**Survey of density of states near the Fermi level and Fermi velocity in crystals that contain carbon**

Calculations with rSCAN in GPAW gave the density of states near the Fermi level and Fermi velocity of the 10 crystals that contain carbon shown below. The structures used here are those obtained by relaxation with PBE.

```
crystal            DOS within 0.2 eV of the Fermi level (states/eV per atom)  mean Fermi velocity (×10⁵ m/s)
Si3C (R3m)                                                             0.159                            6.63
ZrNbCN (P4/mmm)                                                        0.359                            8.11
TaNbC2 (P-6m2)                                                         0.807                            3.55
NbC (P6_3/mmc)                                                         0.436                            6.12
TaC (zinc blende)                                                      0.326                            7.48
NbC (zinc blende)                                                      0.442                            5.84
TaVC2 (P-6m2)                                                          0.548                            4.62
VWC2 (P-6m2)                                                           0.508                            4.78
NbVC2 (P-6m2)                                                          0.568                            4.51
MoC (WC type)                                                          0.202                            5.72
```

Of all entries, TaNbC2 has the highest density of states near the Fermi level, at 0.807 states/eV per atom. Si3C has the lowest, at 0.159 states/eV per atom. Where the Fermi velocity is higher, the density of states near the Fermi level is mostly lower.

Compare ZrNbCN and Si3C. The Fermi velocity is higher for ZrNbCN (8.11 ×10⁵ m/s) than for Si3C (6.63 ×10⁵ m/s), while the density of states near the Fermi level is higher for ZrNbCN (0.359 states/eV per atom) than for Si3C (0.159 states/eV per atom). For the 3 entries that contain tantalum, the mean density of states near the Fermi level comes to 0.560 states/eV per atom. For the rest it is 0.382 states/eV per atom.